### Computed values for crystals of space group R32 that contain cadmium: volume per atom, formation energy, band gap and lattice parameter c

Below are the volume per atom, formation energy, band gap and lattice parameter c of 9 crystals of space group R32 that contain cadmium. None of these numbers comes from experiment. They were all calculated in VASP at the PBEsol level.

| crystal | volume per atom (Å³) | formation energy (eV/atom) | band gap (eV) | c (Å) |
|---|---|---|---|---|
| Be5Cd | 10.25 | 0.293 | 0.00 | 11.483 |
| CdSiO3 | 10.23 | -1.924 | 1.68 | 12.915 |
| BeCd5 | 18.91 | 0.230 | 0.00 | 13.677 |
| CdTiO3 | 11.78 | -2.280 | 1.87 | 13.838 |
| CdSnO3 | 12.96 | -1.481 | 0.44 | 14.418 |
| ZrCdO3 | 13.22 | -2.492 | 2.43 | 14.701 |
| CdPbO3 | 14.02 | -1.013 | 0.00 | 14.881 |
| CdSnS3 | 21.99 | -0.428 | 0.00 | 17.498 |
| Zr2CdHgS6 | 22.06 | -0.982 | 0.79 | 17.505 |

The volume per atom and the lattice parameter c tend to rise together in this table. A crystal with a larger volume per atom will most often have a larger lattice parameter c. A few may break the pattern. Not every pair follows the trend. For BeCd5 the volume per atom is 18.91 Å³ and the lattice parameter c is 13.677 Å. For CdSnO3 they are 12.96 Å³ and 14.418 Å. So BeCd5 has the larger volume per atom, but its lattice parameter c is smaller. In this set, Zr2CdHgS6 has the largest lattice parameter c: 17.505 Å. Be5Cd lies at the other end, with 11.483 Å.